In this experiment 8 germanium vacancies were calculated with PBEsol in GPAW, and their density of states near the Fermi level and defect formation energy are set out below.

```
crystal	crystal structure	defect	DOS within 0.4 eV of the Fermi level (states/eV per atom)	defect formation energy (eV)
Mn3Ge	Cu3Au type	Ge vacancy, cell of 31 atoms	1.24	3.611
Hf3Ge2	P4/mbm	Ge vacancy, cell of 29 atoms	0.71	3.435
W2Ge3	I4/mmm	Ge vacancy (14-fold site), cell of 24 atoms	0.58	1.896
Ta2W2Si5Ge3	Pm	Ge vacancy (next to 2 Ge, 3 Si, 2 Ta and 3 W), cell of 23 atoms	0.39	2.547
Co3NiSi3Ge	R3	Ge vacancy, cell of 31 atoms	0.39	0.979
SiGe3Sn2	P3m1	Ge vacancy (next to 1 Ge and 3 Si), cell of 23 atoms	0.27	1.491
Si2GeC	Pm	Ge vacancy (site 2 of 2), cell of 31 atoms	0.20	2.680
Ge3C	R3m	Ge vacancy (next to 1 C), cell of 27 atoms	0.16	-0.351
```

On the whole, the defect formation energy is higher where the density of states near the Fermi level is higher. A departure from this is found for the Ge vacancy in Co3NiSi3Ge and the Ge vacancy in Si2GeC. Although the density of states near the Fermi level of the Ge vacancy in Co3NiSi3Ge is higher (0.39 states/eV per atom versus 0.20 states/eV per atom), its defect formation energy is lower (0.979 eV versus 2.680 eV). Defect energies are for neutral defects, with atoms exchanged with the pure elements.